## Minimum optical phonon frequency, effective hole mass and maximum zone-centre phonon frequency without LO shift of crystals of space group I4/mmm

11 crystals of space group I4/mmm were calculated with PBEsol in the unnamed plane-wave code. The table gives their minimum optical phonon frequency, effective hole mass and maximum zone-centre phonon frequency without LO shift.

| crystal | min. optical phonon at Γ (cm⁻¹) | hole mass (mₑ) | max. phonon at Γ, no LO shift (cm⁻¹) |
|---|---|---|---|
| Ba2ZnH6 | −221 | 0.30 | 1374.51 |
| Li2La2Si3O10 | −205 | 1.28 | 1070.32 |
| Ba8P4H2O | −169 | 0.35 | 954.52 |
| Na2La2Zr3O10 | −149 | 1.36 | 772.15 |
| Hf2Pb3O7 | −103 | 0.52 | 709.37 |
| Zr2Pb3O7 | −113 | 0.53 | 696.62 |
| Ti2Pb3O7 | −124 | 0.44 | 624.86 |
| Ba3Bi2O6 | 24 | 0.19 | 558.74 |
| Th2TeN2 | 68 | 0.34 | 539.63 |
| Ba2Ca3As2O2 | 48 | 0.84 | 378.26 |
| SrCu2S2 | 80 | 1.25 | 306.88 |

Of all entries, Na2La2Zr3O10 reaches the largest effective hole mass (1.36 mₑ), while Ba3Bi2O6 has the smallest (0.19 mₑ). No clear relation between effective hole mass and maximum zone-centre phonon frequency without LO shift appears in this table. The 4 crystals that contain barium have a mean effective hole mass of 0.42 mₑ, the others one of 0.82 mₑ. Phonon table: negative frequencies stand for imaginary ones. Where they appear, the structure is not stable in this arrangement. Not all of these crystals need be possible to make. Calculations like these cannot tell, and some of the crystals exist only on paper.